We calculated the volume per atom and density of 6 crystals that contain arsenic with SevenNet-0+D3(BJ), using SevenNet 0.13.0. The results are collected in the table. The mean atomic mass is given by the formula of each crystal and was not computed.

```
crystal    structure  volume per atom (Å³)  mean atomic mass (u)  density (g/cm³)
Ga3InAs4          Cc                24.221                  78.0             5.34
Ga4Sb3As        Amm2                27.180                  89.9             5.49
Al2GaAsP2       Imm2                20.978                  43.4             3.44
Li3AsO4         Pnma                10.794                  20.0             3.07
AlInSbAs        Pmm2                28.570                  84.6             4.92
AuBiAsI          R3m                33.363                 151.9             7.56
```

Of the crystals in the table, AuBiAsI has the highest density (7.56 g/cm³) and Li3AsO4 the lowest (3.07 g/cm³). If one sorts the crystals by mean atomic mass, the density mostly increases along with it: a higher mean atomic mass tends to come with a higher density.

The tendency does not hold for AlInSbAs and Ga3InAs4. With 84.6 u against 78.0 u, AlInSbAs has the higher mean atomic mass, but with 4.92 g/cm³ against 5.34 g/cm³, its density is lower. AlInSbAs is less dense than Ga3InAs4 even though its atoms are heavier. The reason is that they take up more room, with a volume per atom of 28.570 Å³ against 24.221 Å³, and density is the mean atomic mass divided by the volume per atom.